For 10 crystals that contain antimony, the formation energy, density and volume per atom were obtained from PBEsol calculations in GPAW and are collected in the following table. No calculation is involved in the mean atomic mass, which is fixed by the formula of each compound.

| crystal | structure | mean atomic mass (u) | formation energy (eV/atom) | density (g/cm³) | volume per atom (Å³) |
|---|---|---|---|---|---|
| SrPbSb4O12 | P-31m | 54 | -1.73 | 6.19 | 14.52 |
| InNi6SnBiSb | Pmm2 | 92 | -0.10 | 9.82 | 15.50 |
| Al2B2Sb2AsP | R3m | 53 | 0.00 | 4.43 | 19.90 |
| Ga2SbAs | P-6m2 | 84 | -0.01 | 6.61 | 21.12 |
| CuSnSb2 | Heusler | 106 | 0.32 | 7.83 | 22.59 |
| VSbTe4 | Pmn2_1 | 114 | -0.07 | 7.10 | 26.64 |
| GeSb2Te2Se2 | Imm2 | 104 | -0.08 | 6.10 | 28.37 |
| Mg3Sb2 | Pn-3m | 63 | -0.25 | 3.67 | 28.64 |
| AlGaTlSb3 | P3m1 | 111 | -0.01 | 5.92 | 31.16 |
| Cs2AgSbI6 | P4/mmm | 126 | -0.98 | 4.98 | 41.92 |

- A tendency for the mean atomic mass to be higher in crystals whose volume per atom is larger can be seen in the table.
- This tendency does not hold for Mg3Sb2 and CuSnSb2. Although Mg3Sb2 has the larger volume per atom of the two (28.64 Å³ against 22.59 Å³), its mean atomic mass, 63 u, is lower than that of CuSnSb2, 106 u.
- A similar volume per atom does not imply a similar mean atomic mass, as shown by GeSb2Te2Se2 (28.37 Å³, 104 u) and Mg3Sb2 (28.64 Å³, 63 u).